UPET calculations with PET-OMat-S give the mean nearest-neighbour distance and surface energy listed here for 14 films with (11-20) faces.

| crystal | crystal structure | film | mean nearest-neighbour distance (Å) | surface energy (J/m²) |
|---|---|---|---|---|
| Ge3C(11-20) | P-6m2 | 9.1 Å | 2.12 | −0.10 |
| GaInSbN(11-20) | R3m | 7.7 Å | 2.17 | 0.25 |
| Ga3Sb2P(11-20) | P3m1 | 4.2 Å | 2.48 | 0.35 |
| Cd5SeS4(11-20) | R3m | 6.2 Å | 2.52 | 0.35 |
| Al2PN(11-20) | P3m1 | 6.9 Å | 1.97 | 0.38 |
| CrTe(11-20) | NiAs type | 8.2 Å | 2.76 | 0.42 |
| GaInAsP(11-20) | P3m1 | 6.1 Å | 2.44 | 0.52 |
| ZnCdO2(11-20) | R3m | 6.7 Å | 1.99 | 0.64 |
| Al6NiPt3(11-20) | P3m1 | 4.2 Å | 2.50 | 1.38 |
| TiP(11-20) | P6_3/mmc | 8.6 Å | 2.40 | 1.61 |
| CoNiPt2Si2(11-20) | R3m | 5.7 Å | 2.30 | 1.76 |
| NiPt(11-20) | WC type | 5.4 Å | 2.47 | 2.14 |
| FeNi(11-20) | R-3m | 7.6 Å | 2.42 | 2.34 |
| TaN(11-20) | WC type | 4.4 Å | 2.11 | 2.60 |

Sorting by the surface energy leaves the mean nearest-neighbour distance without a clear pattern. Surface energy ranges from −0.10 J/m² for Ge3C(11-20) to 2.60 J/m² for TaN(11-20). Among the 4 crystals that contain nickel, the mean surface energy is 1.91 J/m². Among the others it is 0.70 J/m².